**Crystals of two elements: calculated mean nearest-neighbour distance and density**

For 15 crystals of two elements, the mean nearest-neighbour distance and density were calculated with r2SCAN in VASP 6.6.1. The values are collected in the following table. The column with the mean atomic mass is derived from the formula and not from any calculation.

```
crystal               mean nearest-neighbour distance (Å)  density (g/cm³)  mean atomic mass (u)
Cd2Si (antifluorite)                               2.7804              6.3                 84.30
ZnAu (CsCl type)                                   2.7287             13.9                131.18
PbBr2 (P4_2/mnm)                                   3.0304              5.3                122.34
LaBi3 (Cu3Au type)                                 3.5409             10.1                191.46
CrSi (P2_13)                                       2.2826              5.6                 40.04
KPb (P4/mmm)                                       3.4657              5.9                123.15
PtSb (P6_3/mmc)                                    2.6280             10.7                158.42
Ru7B3 (P6_3mc)                                     2.1324             10.8                 73.99
Al2Ru (P-3m1)                                      2.5417              5.8                 51.68
HfCu2 (I4/mmm)                                     2.6288             11.4                101.86
PbO2 (P4_2/mnm)                                    2.1700              9.3                 79.73
SrC2 (I4/mmm)                                      1.7630              3.2                 37.21
GaHg (Aem2)                                        2.7286              9.8                135.16
Ni2Mo (Immm)                                       2.5262              9.8                 71.11
NiSe (R3m)                                         2.3717              7.2                 68.83
```

With 3.5409 Å, the mean nearest-neighbour distance of LaBi3 is the largest in the table. That of SrC2, 1.7630 Å, is the smallest. In general, a larger mean nearest-neighbour distance goes with a higher mean atomic mass, although the trend is not strict. The comparison of Cd2Si with PtSb departs from the trend: the mean nearest-neighbour distance is 2.7804 Å for Cd2Si and 2.6280 Å for PtSb, but the mean atomic mass is 84.30 u and 158.42 u, so Cd2Si has the lower value.